Crystals of 5 elements: formation energy and band gap

The table holds calculated formation energy and band gap. It covers 11 crystals of 5 elements. The method is PBE+D3(BJ), and the program is SIESTA. The mean atomic mass is not a result of the calculations. It follows from the formula.

| crystal | structure | formation energy (eV/atom) | mean atomic mass (u) | band gap (eV) |
|---|---|---|---|---|
| BaNaSrClO6 | F-43m | -1.56 | 37.9 | 0.71 |
| Zn2Cd2GeSnO8 | Pmm2 | -1.43 | 48.2 | 0.42 |
| K3Ba2NaSn2O8 | P1 | -1.93 | 48.8 | 1.46 |
| AlGaIn2Se2S2 | Pm | -0.64 | 68.6 | 1.07 |
| AlGa3In4Se4S4 | Pm | -0.62 | 71.2 | 0.84 |
| Al2GaInTeSe3 | Cm | -0.53 | 75.4 | 1.04 |
| AlGaIn2Sb2As2 | Pmm2 | -0.14 | 90.0 | 0.00 |
| AlGa2In9Te3Se9 | P31m | -0.44 | 95.6 | 0.20 |
| Zn3Hg3Te2Se3S | P31m | -0.33 | 110.2 | 0.17 |
| MgZnCdHgTe4 | I-4 | -0.36 | 114.1 | 0.90 |
| Cs2AgBiI4Br2 | I4/mmm | -1.31 | 125.0 | 0.92 |

The formation energy ranges from -1.93 eV/atom for K3Ba2NaSn2O8 to -0.14 eV/atom for AlGaIn2Sb2As2. Crystals with a higher mean atomic mass mostly have a higher formation energy as well. Compare Cs2AgBiI4Br2 with AlGaIn2Sb2As2. The mean atomic mass of Cs2AgBiI4Br2, 125.0 u, is higher than the 90.0 u of AlGaIn2Sb2As2. The formation energy of Cs2AgBiI4Br2, -1.31 eV/atom, is lower than the -0.14 eV/atom of AlGaIn2Sb2As2. This goes against the tendency. The mean formation energy is -1.64 eV/atom for the 3 crystals that contain oxygen. For the remaining crystals it is -0.55 eV/atom.